Computed Debye temperature, Poisson's ratio and bulk modulus for crystals of space group P31m

Below are 19 crystals of space group P31m with their Debye temperature, Poisson's ratio and bulk modulus, calculated with PET-MAD-S 1.6 using UPET. Unlike the other columns, the mean atomic mass needs no calculation. The formula gives it.

```json
[
  {"crystal": "Mg3Zn6Cd3Se11S", "elastic Debye temperature (K)": 240.18, "mean atomic mass (u)": 71, "Poisson's ratio": 0.33, "bulk modulus (GPa)": 53.4},
  {"crystal": "Mg3Zn5CdSe9", "elastic Debye temperature (K)": 257.07, "mean atomic mass (u)": 68, "Poisson's ratio": 0.31, "bulk modulus (GPa)": 53.9},
  {"crystal": "Al6Sb2As3P", "elastic Debye temperature (K)": 354.46, "mean atomic mass (u)": 55, "Poisson's ratio": 0.26, "bulk modulus (GPa)": 63.4},
  {"crystal": "GaIn2Cu3Se3S3", "elastic Debye temperature (K)": 243.78, "mean atomic mass (u)": 69, "Poisson's ratio": 0.35, "bulk modulus (GPa)": 64.3},
  {"crystal": "Al5GaAs6", "elastic Debye temperature (K)": 369.19, "mean atomic mass (u)": 55, "Poisson's ratio": 0.26, "bulk modulus (GPa)": 68.3},
  {"crystal": "Al5GaP6", "elastic Debye temperature (K)": 517.52, "mean atomic mass (u)": 33, "Poisson's ratio": 0.25, "bulk modulus (GPa)": 81.5},
  {"crystal": "ScIn5N6", "elastic Debye temperature (K)": 387.92, "mean atomic mass (u)": 59, "Poisson's ratio": 0.33, "bulk modulus (GPa)": 135.5},
  {"crystal": "HfSn5C6", "elastic Debye temperature (K)": 422.25, "mean atomic mass (u)": 70, "Poisson's ratio": 0.27, "bulk modulus (GPa)": 136.1},
  {"crystal": "GaB5P6", "elastic Debye temperature (K)": 859.25, "mean atomic mass (u)": 26, "Poisson's ratio": 0.18, "bulk modulus (GPa)": 152.1},
  {"crystal": "Ga6AsN5", "elastic Debye temperature (K)": 540.99, "mean atomic mass (u)": 47, "Poisson's ratio": 0.26, "bulk modulus (GPa)": 157.5},
  {"crystal": "AlB5P5N", "elastic Debye temperature (K)": 971.13, "mean atomic mass (u)": 21, "Poisson's ratio": 0.18, "bulk modulus (GPa)": 163.8},
  {"crystal": "B6P5N", "elastic Debye temperature (K)": 1125.09, "mean atomic mass (u)": 19, "Poisson's ratio": 0.14, "bulk modulus (GPa)": 185.3},
  {"crystal": "Al5GaN6", "elastic Debye temperature (K)": 860.23, "mean atomic mass (u)": 24, "Poisson's ratio": 0.24, "bulk modulus (GPa)": 192.8},
  {"crystal": "Al3Ga2BN6", "elastic Debye temperature (K)": 859.39, "mean atomic mass (u)": 26, "Poisson's ratio": 0.23, "bulk modulus (GPa)": 206.8},
  {"crystal": "Zr3Hf3C5N", "elastic Debye temperature (K)": 524.19, "mean atomic mass (u)": 74, "Poisson's ratio": 0.24, "bulk modulus (GPa)": 210.3},
  {"crystal": "TaNbN", "elastic Debye temperature (K)": 402.54, "mean atomic mass (u)": 96, "Poisson's ratio": 0.31, "bulk modulus (GPa)": 228.7},
  {"crystal": "Al2InB3N6", "elastic Debye temperature (K)": 684.36, "mean atomic mass (u)": 24, "Poisson's ratio": 0.35, "bulk modulus (GPa)": 235.7},
  {"crystal": "Al3GaB2N6", "elastic Debye temperature (K)": 981.91, "mean atomic mass (u)": 21, "Poisson's ratio": 0.25, "bulk modulus (GPa)": 250.0},
  {"crystal": "Ta4CN", "elastic Debye temperature (K)": 402.28, "mean atomic mass (u)": 125, "Poisson's ratio": 0.28, "bulk modulus (GPa)": 253.7}
]
```

Of all entries, B6P5N has the highest Debye temperature (1125.09 K) and Mg3Zn6Cd3Se11S the lowest Debye temperature (240.18 K). Crystals with a higher Debye temperature tend to have a lower mean atomic mass. Zr3Hf3C5N and Al6Sb2As3P run the other way. The Debye temperature of Zr3Hf3C5N, at 524.19 K, is higher than the 354.46 K of Al6Sb2As3P, yet the mean atomic mass of Zr3Hf3C5N is higher, at 74 u against 55 u. Crystals that contain boron (6 of them) average 913.52 K in Debye temperature, against 424.82 K for the remainder.